# Calculated surface energy, density of states near the Fermi level, mean nearest-neighbour distance and net spin moment per atom for films that contain cobalt

We consider 12 films that contain cobalt. Their surface energy, density of states near the Fermi level, mean nearest-neighbour distance and net spin moment per atom were computed in Quantum ESPRESSO at the PBEsol level and are listed below.

\begin{tabular}{lrrrrrr}
\hline
crystal & crystal structure & film & surface energy (J/m²) & DOS within 0.2 eV of the Fermi level (states/eV per atom) & mean nearest-neighbour distance (Å) & net moment per atom (μB) \\
\hline
Co3Si(0001) & P6\_3/mmc & 7.9 Å & 2.21 & 1.3 & 2.41 & 0.88 \\
Al2CoCu(110) & P4/mmm & 6.0 Å & 1.80 & 0.6 & 2.45 & 0.04 \\
TiCoO3(0001) & R-3 & 9.2 Å & 0.90 & 0.7 & 1.88 & 0.60 \\
CoNiCu(100) & C2/m & 12.2 Å & 2.61 & 1.1 & 2.43 & 0.77 \\
FeCo(100) & Cmmm & 4.2 Å & 2.99 & 1.4 & 2.37 & 2.31 \\
Co2Ni(110) & I4/mmm & 8.6 Å & 2.87 & 1.3 & 2.40 & 1.40 \\
CoCu(001) & P2/m & 14.2 Å & 1.97 & 0.9 & 2.41 & 0.83 \\
FeCo5(001) & P2/m & 6.0 Å & 2.51 & 1.0 & 2.43 & 1.87 \\
Al2Co(11-20) & CdI2 type & 5.5 Å & 1.79 & 0.9 & 2.36 & 0.29 \\
Mn2CoO3(001) & Immm & 13.4 Å & 1.41 & 0.7 & 2.08 & 1.95 \\
CoRuSiGe(100) & P2\_1 & 9.3 Å & 1.85 & 0.6 & 2.36 & 0.00 \\
MnCoB2(100) & Pmn2\_1 & 6.0 Å & 3.36 & 0.5 & 1.92 & 0.52 \\
\hline
\end{tabular}

On the whole, the density of states near the Fermi level is higher where the net spin moment per atom is larger. This is a tendency, not a law. Compare Mn2CoO3(001) and CoNiCu(100). The net spin moment per atom of Mn2CoO3(001) is larger, at 1.95 μB against 0.77 μB. Yet its density of states near the Fermi level is lower: 0.7 states/eV per atom against 1.1 states/eV per atom. The density of states near the Fermi level spans a range from 0.5 states/eV per atom for MnCoB2(100) to 1.4 states/eV per atom for FeCo(100).